This page collects 8 crystals of space group I-42m together with their minimum direct gaps, which we calculated with SCAN using GPAW. Before these calculations, all structures were relaxed with PBEsol. Unlike the other columns, the mean atomic mass comes straight from the formula rather than from the calculations.

```
crystal,mean atomic mass (u),minimum direct gap (eV)
LuYAl2O6,41.4,4.33
LaYAl2O6,37.8,4.20
ZrHf2TiO8,52.0,4.06
Al2GaInP4,45.3,2.07
Al3InP4,40.0,2.03
Ga3InP4,56.0,1.82
Ga3AlAs4,67.0,1.10
Cu2ZnSnS4,54.9,0.27
```

On the whole, the mean atomic mass runs against the minimum direct gap: where the minimum direct gap is larger, the mean atomic mass tends to be lower. ZrHf2TiO8 and Al3InP4 break the pattern: ZrHf2TiO8 has the larger minimum direct gap of the two (4.06 eV versus 2.03 eV), and still its mean atomic mass (52.0 u) is higher than that of Al3InP4 (40.0 u).